**Crystals of space group Pmmm and their volume per atom, formation energy and net spin moment per atom**

Calculations with PBE+U in VASP provide the volume per atom, formation energy and net spin moment per atom of 6 crystals of space group Pmmm, which are given in the table below.

| crystal | volume per atom (Å³) | formation energy (eV/atom) | net moment per atom (μB) |
|---|---|---|---|
| Sr3CaFe4O8 | 14.0 | −2.295 | 0.000 |
| Ca2LaMn3O7 | 13.9 | −2.593 | 0.000 |
| Ba2LaNi3O7 | 14.2 | −2.218 | 0.385 |
| Sr2LaMn3O7 | 14.5 | −2.651 | 1.029 |
| Ba2LaMn3O7 | 15.3 | −2.674 | 1.071 |
| Eu3Zn10Rh | 21.5 | −0.220 | 1.569 |

Eu3Zn10Rh shows the largest volume per atom in the table (21.5 Å³), while the smallest belongs to Ca2LaMn3O7 (13.9 Å³). In general, a larger net spin moment per atom goes together with a larger volume per atom. Along Ca2LaMn3O7 13.9 Å³, Sr2LaMn3O7 14.5 Å³, Ba2LaMn3O7 15.3 Å³, where one element descends its group, the volume per atom rises steadily.